## Crystals of space group P-6 compared by shear modulus, formation energy, minimum optical phonon frequency and longitudinal speed of sound

The table below lists the shear modulus, formation energy, minimum optical phonon frequency and longitudinal speed of sound of 10 crystals of space group P-6, as calculated with PBEsol in the unnamed plane-wave code.

```
crystal     shear modulus (GPa)  formation energy (eV/atom)  min. optical phonon at Γ (cm⁻¹)  longitudinal speed of sound (km/s)
TiTaVN3                     166                      -1.327                           199.07                                7.68
ZrTaVN3                     153                      -1.282                           166.00                                7.19
HfTaVN3                     157                      -1.267                           130.58                                6.48
TaVN2                       181                      -1.264                           132.71                                7.31
Hf3Si3N8                     40                      -1.214                           -92.77                                5.72
Zr3Si3N8                     30                      -1.167                          -156.79                                6.31
Ta2WN3                      142                      -0.916                           138.15                                5.96
Ca3Ag3As2P                   44                      -0.813                            80.53                                4.79
Pt6SiGe2                     40                      -0.469                           -30.10                                4.01
TaNbC2                       86                      -0.113                            99.14                                6.03
```

- The formation energy ranges from -1.327 eV/atom for TiTaVN3 to -0.113 eV/atom for TaNbC2.
- As a rule, though not always, the crystals whose longitudinal speed of sound is higher are those whose formation energy is lower.
- The tendency has exceptions. One is TaNbC2, which has a higher longitudinal speed of sound than Hf3Si3N8 (6.03 km/s against 5.72 km/s) but a formation energy of -0.113 eV/atom, higher than the -1.214 eV/atom of Hf3Si3N8.
- With a longitudinal speed of sound of 5.96 km/s, Ta2WN3 is very close to TaNbC2, at 6.03 km/s. The formation energy is another matter: -0.916 eV/atom for Ta2WN3, -0.113 eV/atom for TaNbC2.

Readers should take any negative value among these phonon frequencies to be an imaginary frequency. Its presence means that this form of the structure is not stable.